## Point defects in crystals that contain germanium: change in volume per atom and distance to the site's neighbours

Each row gives change in volume per atom and distance to the site's neighbours for one of 7 point defects in crystals that contain germanium. The values come from r2SCAN calculations in VASP.

```
crystal,crystal structure,defect,change in volume (%),mean distance to neighbours (Å)
Si4GeC3,P-43m,"B-doped, cell of 32 atoms",-3.7,1.918
ScTaSiGeO8,I-4m2,"Nb-doped, cell of 48 atoms",0.0,2.129
Ca3GeS,Pnma,25% N,-4.8,2.472
SiGe5Sn2,P3m1,20% P,-0.8,2.534
TaW3Si7Ge,Cm,16.7% Ti,0.5,2.635
CdAg2GeTe2Se2,C2,"Pb-doped, cell of 32 atoms",2.3,3.015
Ge4Te3Se,Pmc2_1,12.5% Sb,0.5,3.052
```

Of all crystals listed, Ge4Te3Se with 12.5% Sb has the largest distance to the site's neighbours (3.052 Å) and B-doped Si4GeC3 the smallest (1.918 Å). Crystals with a larger change in volume per atom mostly have a larger distance to the site's neighbours as well. Compare B-doped Si4GeC3 with Ca3GeS with 25% N. The change in volume per atom is −3.7 % for B-doped Si4GeC3 and −4.8 % for Ca3GeS with 25% N. The distance to the site's neighbours is 1.918 Å for B-doped Si4GeC3 and 2.472 Å for Ca3GeS with 25% N, so B-doped Si4GeC3 has the smaller distance to the site's neighbours despite its larger change in volume per atom.